**Crystals of three elements: computed band gaps**

For 8 crystals of three elements, band gaps were calculated with LDA in SIESTA. The table sums up what came out. All structures used here come from an earlier relaxation with PBE+D3(BJ). Keep in mind that the mean atomic mass is taken from the formula rather than calculated.

| crystal | structure | mean atomic mass (u) | band gap (eV) |
|---|---|---|---|
| Pt4Se5S3 | P3m1 | 105.95 | 0.000 |
| SnTeS | P-6m2 | 92.79 | 0.000 |
| CuTe2Cl | P2_1/c | 88.55 | 0.483 |
| TiSnSe4 | P2_1/m | 80.41 | 0.000 |
| TiPtS4 | P2/m | 61.86 | 0.184 |
| Mo3SnS8 | Pmm2 | 55.25 | 0.000 |
| MgSnO2 | P4mm | 43.75 | 1.437 |
| AlGa2N3 | P-6m2 | 34.74 | 1.554 |

In most cases a larger band gap goes along with a lower mean atomic mass. CuTe2Cl and Mo3SnS8 are a case where it does not hold. CuTe2Cl has 0.483 eV for band gap and Mo3SnS8 has 0.000 eV, yet the mean atomic mass of CuTe2Cl is higher, at 88.55 u against 55.25 u.